Calculations with PBEsol in FLEUR supply the densities of states near the Fermi level of the 11 crystals that contain zirconium gathered in the following table. All structures had first been relaxed with r2SCAN. The mean atomic mass in the table is not a result of the calculations but follows from the formula.

| crystal | structure | mean atomic mass (u) | DOS within 0.2 eV of the Fermi level (states/eV per atom) |
|---|---|---|---|
| ZrHf2AsC | R3m | 107.03 | 0.59 |
| ZrHfCo4Si4 | P4/mmm | 61.78 | 0.52 |
| ZrTaN | P4/nmm | 95.39 | 0.47 |
| Zr2HfNbSi4 | Pm | 70.77 | 0.40 |
| ZrHfN2 | P-6m2 | 74.43 | 0.27 |
| ZrHf2CN | R3m | 94.84 | 0.74 |
| ZrV2N3 | P-3m1 | 39.19 | 0.72 |
| ZrSiC2 | Pmm2 | 35.83 | 0.40 |
| ZrMoN2 | P6_3/mmc | 53.80 | 0.26 |
| Zr3MoN4 | P-6m2 | 53.21 | 0.57 |
| ZrHf3N4 | C2/m | 85.34 | 0.31 |

In this table the density of states near the Fermi level and the mean atomic mass show no clear relation. The density of states near the Fermi level ranges from 0.26 states/eV per atom for ZrMoN2 to 0.74 states/eV per atom for ZrHf2CN.